Crystals of space group Pmm2 that contain arsenic: calculated estimated Vickers hardness, band gap and Debye temperature

The table below lists the estimated Vickers hardness, band gap and Debye temperature of 9 crystals of space group Pmm2 that contain arsenic, calculated with PBE in VASP 6.6.1.

```
crystal      estimated Vickers hardness (GPa)  band gap (eV)  elastic Debye temperature (K)
Al3Ga3AsP5                               7.20          1.423                          447.5
Al3InSb2AsP                              4.75          0.469                          302.8
Al5GaAs5P                                6.23          1.319                          389.8
Al4As3P                                  6.29          1.341                          413.6
Al3InSb2As2                              4.56          0.396                          286.7
Al3BSb2As2                               5.53          0.000                          338.8
Al2SbAs                                  5.05          0.636                          324.2
Al3InAs3P                                5.65          1.375                          355.5
AlInSbAs                                 4.01          0.000                          253.5
```

Of the crystals in the table, 5 contain antimony. Their mean band gap is 0.300 eV, compared with 1.365 eV for the remainder. Crystals with a larger band gap mostly have a higher Debye temperature as well, though not in every case. Compare Al3InSb2AsP with Al3BSb2As2. The band gap of Al3InSb2AsP is larger (0.469 eV against 0.000 eV), yet its Debye temperature (302.8 K) is lower than that of Al3BSb2As2 (338.8 K). Some of these crystals exist only on paper, and calculations like these do not tell which ones can be made.